# Substitution energy and distance to the site's neighbours for a set of point defects in crystals that contain carbon

This table gives calculated values of the substitution energy and distance to the site's neighbours for 13 point defects in crystals that contain carbon. The calculations used PBE as implemented in the unnamed code.

| crystal | crystal structure | defect | substitution energy (eV) | mean distance to neighbours (Å) |
|---|---|---|---|---|
| TiTa2NbC4 | R3m | Ag-doped, cell of 32 atoms | 7.2 | 2.338 |
| Zr8CN7 | C2/m | S-doped, cell of 32 atoms | 1.9 | 2.498 |
| Zr3CN2 | C2/m | P-doped, cell of 24 atoms | 1.2 | 2.468 |
| ZrTi2C3 | P-3m1 | P-doped, cell of 24 atoms | 0.6 | 2.396 |
| Ge3SnC4 | Pm | Li-doped, cell of 32 atoms | 0.5 | 2.180 |
| HfTa3C4 | R-3m | B-doped, +3% biaxial strain in the (111) plane, cell of 32 atoms | 0.2 | 2.300 |
| NbMo2CN2 | P3m1 | B-doped, cell of 24 atoms | 0.1 | 2.236 |
| Si3GeC2 | I-4m2 | N-doped, cell of 30 atoms | 0.1 | 1.935 |
| Si8GeC7 | Pm | Ga-doped, cell of 32 atoms | −0.2 | 2.070 |
| ZrTa6C7 | R-3m | N-doped, cell of 42 atoms | −1.2 | 2.302 |
| Si3Ge2SnC2 | P3m1 | B-doped, cell of 32 atoms | −1.3 | 1.991 |
| SnC | P3m1 | O-doped, cell of 24 atoms | −1.9 | 1.454 |
| TiSiC2 | Cm | N-doped, cell of 40 atoms | −2.3 | 1.943 |

Crystals with a larger distance to the site's neighbours tend to have a higher substitution energy as well. N-doped ZrTa6C7 and Li-doped Ge3SnC4 go against this tendency. The distance to the site's neighbours of N-doped ZrTa6C7 is larger (2.302 Å against 2.180 Å), while its substitution energy is lower: −1.2 eV against 0.5 eV.

Taking the 3 crystals that contain tantalum as a group, their mean substitution energy is 2.1 eV. The remaining crystals average −0.1 eV. For Ag-doped TiTa2NbC4 the distance to the site's neighbours is 2.338 Å and for B-doped HfTa3C4 it is 2.300 Å, almost the same. Their substitution energy, at 7.2 eV and 0.2 eV, is clearly different.